Maximum atomic spin moments for crystals that contain cobalt

The table lists the maximum atomic spin moments of 17 crystals that contain cobalt, calculated with vdW-DF in SIESTA. Structural relaxation was done separately, with PBEsol. The mean atomic mass is not a calculated result. It follows from the formula.

```
crystal              mean atomic mass (u)  max. spin moment of an atom (μB)
Ta4Co6CuRh (Cm)                    103.65                              0.84
CoNiRu (P2_1/m)                     72.90                              1.00
AlCo4 (R-3m)                        52.54                              1.58
CoNi2Cu4Pt (P4/mmm)                 78.20                              1.61
Co5B2 (C2/c)                        45.18                              1.13
MnFe2Co4Ni5 (Pmmm)                  57.99                              2.74
CoNiSn (P3m1)                       78.78                              0.65
Fe4Co2NiPd (P4mm)                   63.29                              2.88
CoRu (Pm)                           80.00                              1.35
CoRu (CsCl type)                    80.00                              1.28
Fe2CoNi2 (R3m)                      57.60                              2.42
CoSi (CsCl type)                    43.51                              0.49
TiNb3Co8 (P3m1)                     66.50                              0.54
Co4NiAg2Pt (P4/mmm)                 88.16                              1.68
TiCo8W3 (P3m1)                      89.24                              0.03
AlCo2Ni (P2_1/m)                    50.89                              1.28
Co5Ni3Ge4 (Pmm2)                    63.44                              0.00
```

There is no clear relation between the mean atomic mass and the maximum atomic spin moment of these crystals. Average maximum atomic spin moment of the 3 crystals that contain iron: 2.68 μB. Of the others: 0.96 μB.

Some of these crystals exist only on paper, and calculations of this kind do not show which of them can be made.